**Computed basal-plane phonon-limited electron mobility at 300 K, phonon-limited hole mobility at 300 K and elastic constant C44 of crystals of four elements**

We consider 6 crystals of four elements. Their basal-plane phonon-limited electron mobility at 300 K, phonon-limited hole mobility at 300 K and elastic constant C44 were computed in Quantum ESPRESSO at the PBEsol level and are listed below. For the mobility, the bands were fitted to HSE06 in VASP, and the electron–phonon couplings come from a GGA in Quantum ESPRESSO.

```
crystal   structure  basal-plane phonon-limited electron mobility at 300 K (cm²/(V s))  hole mobility at 300 K (cm²/(V s))  C44 (GPa)
GaBPN          P3m1                                                              877.1                              206.84       84.6
ZnBeTeSe        R3m                                                              826.9                              241.71       30.0
ZnBeTeSe       P3m1                                                              780.8                              215.66       27.3
ZnCdSeS         R3m                                                              546.4                               56.11       18.7
MgCdSeS        P3m1                                                              279.8                               16.94       13.8
GaBSbP         P3m1                                                              177.1                             1829.46       47.7
```

Of all entries, GaBPN has the highest elastic constant C44 (84.6 GPa). At the other end stands MgCdSeS, with 13.8 GPa. The phonon-limited hole mobility at 300 K and the elastic constant C44 tend to rise together. Where the phonon-limited hole mobility at 300 K is higher, the elastic constant C44 is mostly higher too. Compare ZnBeTeSe (R3m) and GaBPN. The phonon-limited hole mobility at 300 K of ZnBeTeSe (R3m) is higher, at 241.71 cm²/(V s) against 206.84 cm²/(V s). Yet its elastic constant C44 is lower: 30.0 GPa against 84.6 GPa.